**Table of work function and density of states near the Fermi level for films that contain nickel**

The table lists the work function and density of states near the Fermi level of 10 films that contain nickel, all calculated with PBE in VASP. Structural relaxation had been done beforehand with PBEsol.

```
crystal,crystal structure,film,work function (eV),DOS within 0.2 eV of the Fermi level (states/eV per atom)
Ni2Mo(001),Immm,3.8 Å,5.120,2.16
CrFeNiCu(110),P4mm,3.4 Å,4.548,1.10
Y4Ni3Si(001),–,"11 Å, Si at the surface",3.297,0.84
Al2CoNi(110),P4/mmm,4.0 Å,4.716,0.81
TiCoNiSi2(100),I-4m2,3.6 Å,4.308,0.81
AlNiCu(11-20),P3m1,8.0 Å,4.346,0.62
CdNiSn2(10-10),P-3m1,7.3 Å,4.154,0.56
AlNi(101),CsCl type,12.2 Å,4.767,0.45
NiB(100),Cmcm,5.8 Å,5.081,0.42
NiSi(110),P2_13,9.5 Å,4.714,0.41
```

In this set of crystals, the work function gave no clear indication of the density of states near the Fermi level. Similar work functions did not mean similar densities of states near the Fermi level. Ni2Mo(001) and NiB(100) had work functions of 5.120 eV and 5.081 eV but densities of states near the Fermi level of 2.16 states/eV per atom and 0.42 states/eV per atom. The calculated density of states near the Fermi level was highest for Ni2Mo(001) (2.16 states/eV per atom) and lowest for NiSi(110) (0.41 states/eV per atom).